# Distance to the site's neighbours, maximum atomic spin moment, density of states near the Fermi level and substitution energy for a set of nickel-doped crystals

The following table gathers calculated distance to the site's neighbours, maximum atomic spin moment, density of states near the Fermi level and substitution energy for 8 nickel-doped crystals. The calculations were performed in VASP at the PBE level.

```
crystal   crystal structure                      defect  mean distance to neighbours (Å)  max. spin moment of an atom (μB)  DOS within 0.4 eV of the Fermi level (states/eV per atom)  substitution energy (eV)
Sr3CrN3              P6_3/m  Ni-doped, cell of 28 atoms                           1.8850                             0.709                                                       0.30                      2.50
MnB2                 P6/mmm  Ni-doped, cell of 24 atoms                           2.2729                             2.368                                                       0.35                      1.67
SrFeCO2              P4/mmm  Ni-doped, cell of 30 atoms                           1.9709                             2.014                                                       0.40                      1.17
MnCoSb         half-Heusler  Ni-doped, cell of 24 atoms                           2.5388                             3.321                                                       0.59                     −0.32
SrCo2As2             I4/mmm  Ni-doped, cell of 25 atoms                           2.3696                             0.671                                                       0.72                     −0.07
Fe7Co                 Im-3m  Ni-doped, cell of 32 atoms                           2.4792                             2.502                                                       0.82                      0.24
LuFe2           cubic Laves  Ni-doped, cell of 24 atoms                           2.5628                             1.957                                                       0.92                     −0.48
Fe6PdPt              P4/mmm  Ni-doped, cell of 32 atoms                           2.5699                             2.734                                                       1.09                      0.58
```

The substitution energy is highest for Ni-doped Sr3CrN3, with 2.50 eV, and lowest for Ni-doped LuFe2, with −0.48 eV. The distance to the site's neighbours and the substitution energy broadly move in opposite directions: where the one is larger, the other is usually lower. The tendency does not hold for Ni-doped Fe6PdPt and Ni-doped MnCoSb. Although the distance to the site's neighbours of Ni-doped Fe6PdPt is larger (2.5699 Å as against 2.5388 Å), its substitution energy of 0.58 eV is higher than the −0.32 eV of Ni-doped MnCoSb. Those crystals that contain cobalt, 3 in number, average −0.05 eV in substitution energy, whereas the rest average 1.09 eV. In what follows the defects carry no charge, and the pure elements serve as the reference for atoms added or removed.